**Calculated density, formation energy and mean nearest-neighbour distance for crystals of space group Pmmm**

In this experiment 8 crystals of space group Pmmm were calculated with PBEsol in VASP 6.6.1, and their density, formation energy and mean nearest-neighbour distance are set out below. The mean atomic mass is not a calculated result. It follows directly from the chemical formula.

```
crystal     density (g/cm³)  formation energy (eV/atom)  mean nearest-neighbour distance (Å)  mean atomic mass (u)
ZrNb7N8                 8.3                      -1.307                               2.1835                    53
Zr2TiMoB8               6.2                      -0.913                               2.0023                    34
ZrHfSiSnS8              4.4                      -0.871                               2.4259                    56
Ti3VSi4                 4.6                      -0.553                               2.5571                    38
CoPt3Si8                8.0                      -0.544                               2.3782                    72
Ta2AlIr                15.2                      -0.432                               2.7363                   145
Ge3SnS4                 4.8                      -0.296                               2.6848                    58
Ge4TeSeS2               5.4                      -0.155                               2.7502                    70
```

On the whole, the mean nearest-neighbour distance is larger where the formation energy is higher. A departure from this is found for Zr2TiMoB8 and ZrNb7N8. Although the formation energy of Zr2TiMoB8 is higher (-0.913 eV/atom versus -1.307 eV/atom), its mean nearest-neighbour distance is smaller (2.0023 Å versus 2.1835 Å). Ge4TeSeS2 shows the largest mean nearest-neighbour distance in the table (2.7502 Å), Zr2TiMoB8 the smallest (2.0023 Å).